## Effective hole mass and volume per atom in crystals of space group Cmcm that contain fluorine

For 6 crystals of space group Cmcm that contain fluorine, the effective hole mass and volume per atom were calculated with PBEsol using VASP, and the results are collected in the following table.

```
crystal,hole mass (mₑ),volume per atom (Å³)
LiMgF3,2.14,9.757
MgZnHF3,2.40,10.758
MgCdHF3,2.40,12.493
MgHgHF3,2.04,13.241
NaPF4,2.52,15.495
Sn2IF3,0.57,21.785
```

The effective hole mass does not follow the volume per atom in any evident way here. The values of volume per atom span the interval between LiMgF3, at 9.757 Å³, and Sn2IF3, at 21.785 Å³.